For 15 point defects in crystals that contain aluminium, defect formation energy, outward shift of the neighbours and maximum shift of a host atom were calculated with VASP at the PBEsol level, and the results are collected below.

```
crystal     crystal structure                                                      defect  defect formation energy (eV)  mean outward shift of neighbours (Å)  max. shift of a host atom (Å)
AlIn2Cu3O6              P-3m1                                Al vacancy, cell of 47 atoms                          8.42                                   0.3                          0.262
AlIn3O6                    R3                  In vacancy (site 2 of 3), cell of 39 atoms                          8.26                                   0.2                          0.353
AlFeBi2O6                  R3                  Bi vacancy (site 2 of 2), cell of 39 atoms                          3.26                                   0.2                          0.295
Al2CoRu                P4/mmm                         Al-on-Ru antisite, cell of 32 atoms                          0.55                                   0.1                          0.112
ScAlN2                   R-3m                                Sc vacancy, cell of 27 atoms                          8.76                                   0.1                          0.090
GaAlP2                    R3m  Ga-on-P antisite (next to 1 Al and 3 Ga), cell of 28 atoms                          2.98                                   0.1                          0.120
Ti3NbAl2C2               P3m1                  C vacancy (next to 6 Ti), cell of 31 atoms                          3.07                                   0.1                          0.064
Al4Ni                    I4/m                                Ni vacancy, cell of 29 atoms                          1.78                                   0.0                          0.089
Al5Rh4Ir                 P4/m                         Ir-on-Rh antisite, cell of 30 atoms                          0.29                                   0.0                          0.009
AlGaInAs3                P3m1                         As-on-In antisite, cell of 24 atoms                          1.42                                   0.0                          0.077
Al4CuRu                  I422                         Cu-on-Ru antisite, cell of 24 atoms                          1.22                                   0.0                          0.082
Al3GaP4                    Cm                  Al vacancy (site 1 of 3), cell of 31 atoms                          4.78                                   0.0                          0.124
Ti2AlNi2Sb                R3m  Ni vacancy (next to 3 Al, 1 Sb and 4 Ti), cell of 23 atoms                          2.76                                   0.0                          0.161
Al5GaN6                  P3m1                         Al-on-Ga antisite, cell of 48 atoms                         -1.80                                   0.0                          0.051
AlGaO3                    R3c                                 O vacancy, cell of 39 atoms                          5.51                                  -0.1                          0.491
```

Among these crystals, the Sc vacancy in ScAlN2 has the highest defect formation energy (8.76 eV) and the Al-on-Ga antisite in Al5GaN6 the lowest (-1.80 eV). As a rule, a higher defect formation energy goes along with a larger maximum shift of a host atom in this table. For the Sc vacancy in ScAlN2 and the Bi vacancy in AlFeBi2O6, things go the other way: the Sc vacancy in ScAlN2 leads in defect formation energy with 8.76 eV against 3.26 eV, but its maximum shift of a host atom is smaller, at 0.090 Å compared with 0.295 Å. Each defect is neutral, and its energy is for atoms exchanged with the pure elements.